## Calculated effective electron mass, band gap and mean nearest-neighbour distance for crystals of three elements

The table lists effective electron mass, band gap and mean nearest-neighbour distance for 17 crystals of three elements. All values were calculated with rSCAN in VASP.

```
crystal          structure  electron mass (mₑ)  band gap (eV)  mean nearest-neighbour distance (Å)
Zr3HfO8              P-4m2                0.89          4.658                                2.069
Zr2HfO6              P-3m1                0.95          3.934                                2.184
GaAlSb2              P-4m2                0.13          0.703                                2.666
GaHO2                 Pnma                0.31          4.313                                1.391
LaAlO3    cubic perovskite                0.55          4.029                                2.045
YGa2N3               P-3m1                0.34          1.589                                2.203
Ti3Si5C8               P-4                0.68          1.310                                1.917
YAlN2               P4/mmm                0.13          0.926                                2.279
YAlO3                  R3m                0.71          3.027                                2.003
Tl3AsS3                R3m                0.43          1.319                                2.594
ScInO3                C2/m                0.43          3.538                                2.053
Ga4As3P               Amm2                0.07          1.164                                2.409
ScAlN2                R-3m                0.38          1.132                                2.112
Si3GeO8               C2/m                0.47          4.847                                1.772
Sc2Si2O7             Fd-3m                1.81          4.314                                1.841
Al4Sb3As             P-43m                0.18          1.094                                2.571
YPO4              I4_1/amd                1.55          6.588                                1.664
```

Band gap and mean nearest-neighbour distance tend to move in opposite directions. Where the band gap is larger, the mean nearest-neighbour distance is mostly smaller. Zr2HfO6 goes against this. Its band gap is larger than that of Ti3Si5C8, 3.934 eV against 1.310 eV. Yet its mean nearest-neighbour distance is larger: 2.184 Å against 1.917 Å. Band gap spans from 0.703 eV for GaAlSb2 to 6.588 eV for YPO4. So YPO4 has the largest band gap and GaAlSb2 the smallest band gap. Split the table in two. The 9 crystals that contain oxygen average 4.361 eV in band gap, the others 1.155 eV.